### Computed minimum optical phonon frequency and volume per atom in crystals of two elements

The following 7 crystals of two elements are listed with their minimum optical phonon frequency and volume per atom, as calculated with PBEsol+D3 in the program GPAW 26.7.0. The mean atomic mass follows from the formula alone and does not come from the calculations.

```
crystal  structure  min. optical phonon at Γ (cm⁻¹)  volume per atom (Å³)  mean atomic mass (u)
InTe      P6_3/mmc                             18.4                33.878                 121.2
InSe      P6_3/mmc                             20.0                28.137                  96.9
ZnF2        rutile                             31.8                11.383                  34.5
GaAs      wurtzite                             50.2                22.642                  72.3
MgF2        rutile                             71.0                10.852                  20.8
Li3P      P6_3/mmc                            127.6                13.998                  12.9
SnS2     CdI2 type                            207.8                21.714                  60.9
```

There is a tendency for the minimum optical phonon frequency to be lower where the mean atomic mass is higher. SnS2 and MgF2 go against this tendency. The mean atomic mass of SnS2 is higher (60.9 u against 20.8 u), while its minimum optical phonon frequency is higher: 207.8 cm⁻¹ against 71.0 cm⁻¹.